Listed here are the band gap, density of states near the Fermi level, surface energy and work function of 16 films with (11-20) faces, each value calculated with r2SCAN in GPAW 26.7.0.

```
crystal          crystal structure    film  band gap (eV)  DOS within 0.2 eV of the Fermi level (states/eV per atom)  surface energy (J/m²)  work function (eV)
TiNbC2(11-20)                 R-3m   6.2 Å            0.0                                                      0.563                   3.54               3.784
HfNbC2(11-20)                P-6m2   6.4 Å            0.0                                                      0.528                   3.46               3.656
TaMoC2(11-20)                P-6m2   4.4 Å            0.0                                                      0.569                   3.15               4.231
ZrBeB(11-20)                 P-6m2   6.8 Å            0.0                                                      0.546                   3.00               3.565
ZrVC2(11-20)                  R-3m   6.2 Å            0.0                                                      0.396                   2.78               3.328
Nb2PC(11-20)              P6_3/mmc   8.2 Å            0.0                                                      0.592                   2.58               4.100
CuIr(11-20)                   R-3m   6.7 Å            0.0                                                      1.248                   2.44               4.689
PtRu(11-20)                WC type   6.8 Å            0.0                                                      1.433                   2.43               4.985
MoP(11-20)                 WC type   4.8 Å            0.0                                                      0.352                   2.31               4.838
V2SiC(11-20)                  R-3m   4.3 Å            0.0                                                      0.484                   2.25               3.925
TaSi2(11-20)                P6_222   8.7 Å            0.0                                                      0.286                   2.15               4.168
MoSiC2(11-20)                  R3m   4.6 Å            0.0                                                      0.389                   1.93               4.737
NbSiC2(11-20)                  R3m   4.8 Å            0.0                                                      0.233                   1.89               4.224
Co2NiSi6(11-20)              P-3m1   5.6 Å            0.0                                                      0.488                   1.84               4.924
SnC(11-20)                    R-3m   7.1 Å            0.0                                                      0.157                   0.50               4.068
BaSi2(11-20)             CdI2 type  10.1 Å            0.0                                                      0.278                   0.46               2.982
```

The density of states near the Fermi level tends to grow with the surface energy, with some exceptions. The tendency does not hold for HfNbC2(11-20) and PtRu(11-20). The surface energy of HfNbC2(11-20) is higher (3.46 J/m² against 2.43 J/m²), but its density of states near the Fermi level (0.528 states/eV per atom) is lower than that of PtRu(11-20) (1.433 states/eV per atom). The tendency likewise fails for MoP(11-20) and Co2NiSi6(11-20). With 2.31 J/m², MoP(11-20) has the higher surface energy of the two (Co2NiSi6(11-20): 1.84 J/m²), and still its density of states near the Fermi level of 0.352 states/eV per atom is lower than the 0.488 states/eV per atom of Co2NiSi6(11-20). Averaged over the 6 crystals that contain silicon, the surface energy is 1.75 J/m². For the rest it is 2.62 J/m². Of the crystals listed, TiNbC2(11-20) has the highest surface energy (3.54 J/m²) and BaSi2(11-20) the lowest surface energy (0.46 J/m²).